Minimum direct gaps of crystals with the cubic perovskite structure from calculation

I ran WC calculations in Quantum ESPRESSO for 9 crystals with the cubic perovskite structure, and the table gives the minimum direct gaps that came out of them. For the structures themselves I relied on a prior relaxation with PBEsol. The mean atomic mass is not a result of the calculations. It follows from the formula.

| crystal | mean atomic mass (u) | minimum direct gap (eV) |
|---|---|---|
| HfPbO3 | 86.74 | 2.36 |
| PbZrO3 | 69.28 | 2.33 |
| LaAlO3 | 42.78 | 3.52 |
| KTaO3 | 53.61 | 2.79 |
| MgTiO3 | 24.03 | 2.29 |
| CaTiO3 | 27.19 | 2.35 |
| NaNbO3 | 32.78 | 2.38 |
| BaTiO3 | 46.64 | 1.90 |
| KSnF3 | 42.96 | 1.51 |

I find the largest minimum direct gap for LaAlO3, 3.52 eV, and the smallest for KSnF3, 1.51 eV. If I sort the crystals by minimum direct gap, the mean atomic masses show no clear pattern along the list.